# Films that contain bromine and their electron affinity, mean nearest-neighbour distance and minimum direct gap

This table covers 14 films that contain bromine. It shows the electron affinity, mean nearest-neighbour distance and minimum direct gap of each. The values were computed with PBEsol, using VASP 6.6.1.

| crystal | crystal structure | film | electron affinity (eV) | mean nearest-neighbour distance (Å) | minimum direct gap (eV) |
|---|---|---|---|---|---|
| Li2IBr(11-20) | – | 8 Å, I at the surface | 2.248 | 2.541 | 4.5 |
| Na5Br2Cl3(001) | C2/m | 12.8 Å | 2.095 | 2.761 | 4.5 |
| CsBr(001) | rock salt | 10.8 Å | 1.391 | 3.570 | 4.3 |
| Cs2BrClO6(010) | Cm | 9.6 Å | 2.253 | 1.896 | 4.3 |
| RbBr(110) | CsCl type | 8.6 Å | 1.583 | 3.499 | 3.6 |
| MgInBr3(001) | Pnma | 7.6 Å | 2.955 | 2.713 | 3.3 |
| CdBiS2Br(010) | C2/m | 4.0 Å | 3.993 | 2.574 | 2.3 |
| LiSbBr2F2(100) | Pmn2_1 | 5.9 Å | 3.798 | 2.171 | 2.3 |
| Cs2SeBr6(111) | Fm-3m | 18.5 Å | 4.273 | 2.834 | 1.9 |
| Li3Cu2Br5(001) | – | 14 Å, Cu at the surface | 4.106 | 2.574 | 1.7 |
| Cs2SnBr6(111) | Fm-3m | 18.7 Å | 4.810 | 2.878 | 1.4 |
| InBr(010) | Cmcm | 12.1 Å | 3.231 | 2.978 | 1.4 |
| Ag2BrCl(11-20) | R-3m | 5.9 Å | 4.854 | 2.702 | 0.7 |
| Ge4Br(111) | – | 13 Å, H-capped, Br at the surface | 5.238 | 2.398 | 0.2 |

Crystals with a larger electron affinity mostly have a smaller minimum direct gap. This is a tendency, not a strict rule. Compare Cs2SeBr6(111) with InBr(010). The electron affinity is larger for Cs2SeBr6(111), at 4.273 eV against 3.231 eV. The minimum direct gap of Cs2SeBr6(111), 1.9 eV, is nevertheless larger than that of InBr(010), 1.4 eV. Li2IBr(11-20) and CsBr(001) likewise go against the tendency. The electron affinity of Li2IBr(11-20) (2.248 eV) is larger than that of CsBr(001) (1.391 eV). Even so, the minimum direct gap of Li2IBr(11-20) (4.5 eV) is larger than that of CsBr(001) (4.3 eV).